## Effective electron mass and lattice parameter a of crystals of space group P3m1 that contain sulfur

In the table below, 9 crystals of space group P3m1 that contain sulfur are listed together with their effective electron mass and lattice parameter a, which were calculated with LDA using GPAW. Some of the crystals considered here exist only on paper, and calculations of this kind give no indication of whether all of them can be made.

```
crystal    electron mass (mₑ)   a (Å)
Zn2BeS3                 0.408  3.6282
ScCuS2                  0.622  3.6631
BeHgS2                  0.138  3.6767
Zn3BeSeS3               0.192  3.7004
SnSeS                   0.282  3.7107
Ga4TeSeS2               0.131  3.7255
BeCdSeS                 0.185  3.7996
In4SeS3                 0.107  3.8444
MgCdHgS3                0.100  4.0563
```

The effective electron mass ranges from 0.100 mₑ for MgCdHgS3 to 0.622 mₑ for ScCuS2. For most entries, a larger effective electron mass is accompanied by a smaller lattice parameter a. This does not hold for SnSeS and BeHgS2. The effective electron mass of SnSeS is larger (0.282 mₑ against 0.138 mₑ), but its lattice parameter a is larger (3.7107 Å against 3.6767 Å).